The table below lists the distance to the site's neighbours, substitution energy and change in volume per atom of 6 carbon-doped crystals that contain sulfur, all calculated with PBEsol in the unnamed plane-wave code.

<table>
<tr><th>crystal</th><th>crystal structure</th><th>defect</th><th>mean distance to neighbours (Å)</th><th>substitution energy (eV)</th><th>change in volume (%)</th></tr>
<tr><td>SnS2</td><td>Fd-3m</td><td>C-doped, cell of 24 atoms</td><td>2.21</td><td>5.2</td><td>−0.50</td></tr>
<tr><td>ZnS</td><td>R3m</td><td>C-doped, cell of 40 atoms</td><td>2.01</td><td>6.0</td><td>−2.15</td></tr>
<tr><td>CuSbS2</td><td>Pnma</td><td>C-doped, cell of 32 atoms</td><td>2.02</td><td>4.2</td><td>−2.12</td></tr>
<tr><td>V5S4</td><td>I4/m</td><td>C-doped, cell of 27 atoms</td><td>2.15</td><td>2.4</td><td>−1.64</td></tr>
<tr><td>ZrP2S6</td><td>P4_2/m</td><td>C-doped, cell of 36 atoms</td><td>1.83</td><td>2.5</td><td>−3.42</td></tr>
<tr><td>Cu2ZnSnS4</td><td>I-4</td><td>C-doped, cell of 32 atoms</td><td>1.98</td><td>4.1</td><td>−2.66</td></tr>
</table>

Sorting the crystals by distance to the site's neighbours gives exactly the same order as sorting them by change in volume per atom, without a single exception. The change in volume per atom ranges from −3.42 % for C-doped ZrP2S6 to −0.50 % for C-doped SnS2.

The defect energies refer to atoms exchanged with the pure elements, and the defects themselves are neutral.